## Films that contain niobium: surface energy and work function

The table lists the surface energy and work function of 11 films that contain niobium, calculated with PBE in VASP 6.6.1.

```
crystal         crystal structure    film  surface energy (J/m²)  work function (eV)
NbC(110)              zinc blende   5.1 Å                   1.92                3.92
Nb2MnSi6(001)                C222  13.1 Å                   1.94                3.82
NbAl2Ni(100)                I-4m2   5.7 Å                   1.88                4.20
NbW2(100)                    Fmmm   4.8 Å                   3.42                3.93
Nb2C(10-10)             CdI2 type   5.4 Å                   3.02                3.38
NbMo(110)               CsCl type  11.4 Å                   2.56                4.44
ZrNbSi2(11-20)               R-3m   7.4 Å                   1.83                4.30
NbW6(110)                    C2/m  13.2 Å                   3.41                4.56
NbW(001)                     Cmme   9.2 Å                   2.21                4.49
Zr2NbN3(10-10)              P-3m1   5.6 Å                   2.25                3.74
NbNiSi(101)              P4_2/mmc   9.9 Å                   1.57                3.43
```

The surface energy ranges from 1.57 J/m² for NbNiSi(101) to 3.42 J/m² for NbW2(100). Work function and surface energy show no clear relation in this table. For NbC(110) and NbW2(100), the work function is close (3.92 eV, 3.93 eV), while the surface energy is not (1.92 J/m², 3.42 J/m²).